**Computed values for crystals that contain caesium: maximum zone-centre phonon frequency without LO shift, elastic constant C12 and formation energy**

These are my SevenNet-l3i5 results from SevenNet for 12 crystals that contain caesium, listing the maximum zone-centre phonon frequency without LO shift, elastic constant C12 and formation energy of each.

```
crystal      structure  max. phonon at Γ, no LO shift (cm⁻¹)  C12 (GPa)  formation energy (eV/atom)
Cs2Zn3N2O       P6/mmm                                759.24       82.8                       -0.01
CsNbO3            P4mm                                847.68       80.1                       -2.39
CsLaIrO4          I4mm                                553.63       47.4                       -1.69
Cs2AuF4         I4/mmm                                322.16       17.2                       -2.01
Cs3NbO8          I-42m                                928.02       16.7                       -1.35
Cs4PtRhF12       P-3m1                                549.87       15.6                       -2.24
Cs4PtIrF12       P-3m1                                539.57       14.6                       -2.23
CsHfSb          P4/nmm                                166.59       14.5                       -0.39
Cs2LiLuCl6        R-3m                                295.92       11.8                       -2.18
CsKSn2Cl6       P4/mmm                                215.07        9.3                       -1.45
CsKSn2Br6       P4/mmm                                147.21        8.0                       -1.28
Cs4NbGaBr12       R-3m                                228.98        5.1                       -1.40
```

Cs2Zn3N2O has the highest elastic constant C12 in the table at 82.8 GPa, and Cs4NbGaBr12 has the lowest elastic constant C12 at 5.1 GPa. Crystals with a higher maximum zone-centre phonon frequency without LO shift mostly have a higher elastic constant C12 as well, though not in every case. I'd point to Cs3NbO8 and Cs2Zn3N2O as one exception. The maximum zone-centre phonon frequency without LO shift is 928.02 cm⁻¹ for Cs3NbO8 and 759.24 cm⁻¹ for Cs2Zn3N2O, while the elastic constant C12 is 16.7 GPa for Cs3NbO8 and 82.8 GPa for Cs2Zn3N2O, so the elastic constant C12 of Cs3NbO8 is lower despite its higher maximum zone-centre phonon frequency without LO shift. Averaged over the 4 crystals that contain oxygen, the elastic constant C12 is 56.8 GPa. For the rest it is 12.0 GPa.